### Crystals with the wurtzite structure: lattice parameter a, elastic constant C13 and elastic constant C33

Below are MACE-MPA-0 results for 10 crystals with the wurtzite structure. The calculations were run in MACE and give the lattice parameter a, elastic constant C13 and elastic constant C33 of each crystal.

```
crystal  a (Å)  C13 (GPa)  C33 (GPa)
AlN       3.13       90.2      262.6
BAs       3.39       90.5      369.7
BeS       3.45       62.6      221.6
BeSe      3.70       45.7      176.3
CuCl      3.81       29.0       61.0
MgS       4.07       40.1       76.5
SiSn      4.26       42.8      117.7
AcN       4.26       61.0       48.8
GeSn      4.31       30.3      110.1
GaSb      4.39       25.0      103.7
```

- The lattice parameter a of GaSb is the largest in this set, at 4.39 Å. At the other end, AlN has a lattice parameter a of 3.13 Å.
- In this table, the elastic constant C13 mostly falls as the lattice parameter a rises. A few crystals may depart from this.
- SiSn and CuCl run against this trend. SiSn has the larger lattice parameter a (4.26 Å against 3.81 Å). Yet its elastic constant C13 is higher, at 42.8 GPa against 29.0 GPa.